## Films with (0001) faces: calculated ionisation energy, electron affinity and band gap

For 9 films with (0001) faces, we calculated the ionisation energy, electron affinity and band gap with LAK, using VASP 6.6.1, and collect the results in the following table. Before these calculations, the structures were relaxed with a different method, PBEsol.

| crystal | crystal structure | film | ionisation energy (eV) | electron affinity (eV) | band gap (eV) |
|---|---|---|---|---|---|
| Gd2SeO2(0001) | – | 12 Å, Se at the surface | 6.684 | 5.3 | 1.4 |
| Gd2SO2(0001) | – | 12 Å, S at the surface | 7.827 | 5.2 | 2.6 |
| Ge4Br(0001) | – | 13 Å, H-capped, Br at the surface | 5.656 | 4.9 | 0.7 |
| Te(0001) | P3_121 | 11.9 Å | 5.186 | 4.8 | 0.4 |
| Si3N4(0001) | P6_3/m | 4.4 Å | 6.001 | 4.3 | 1.7 |
| Ge4H(0001) | – | 13 Å, H-capped, H at the surface | 4.526 | 3.7 | 0.8 |
| Ba3GaN3(0001) | P6_3/m | 8.5 Å | 3.022 | 2.2 | 0.8 |
| Mg3P2(0001) | P-3m1 | 13.0 Å | 4.036 | 1.7 | 2.4 |
| C(0001) | P6_3/mmc | 14.6 Å, H-capped | 3.235 | 0.5 | 2.7 |

In most cases, a larger electron affinity goes together with a higher ionisation energy. A comparison of Gd2SeO2(0001) with Gd2SO2(0001) runs against this tendency: Gd2SeO2(0001) has a larger electron affinity (5.3 eV against 5.2 eV), and yet its ionisation energy, 6.684 eV, is lower than the 7.827 eV of Gd2SO2(0001). Of all entries, Gd2SO2(0001) shows the highest ionisation energy, at 7.827 eV, while Ba3GaN3(0001) shows the lowest ionisation energy, at 3.022 eV.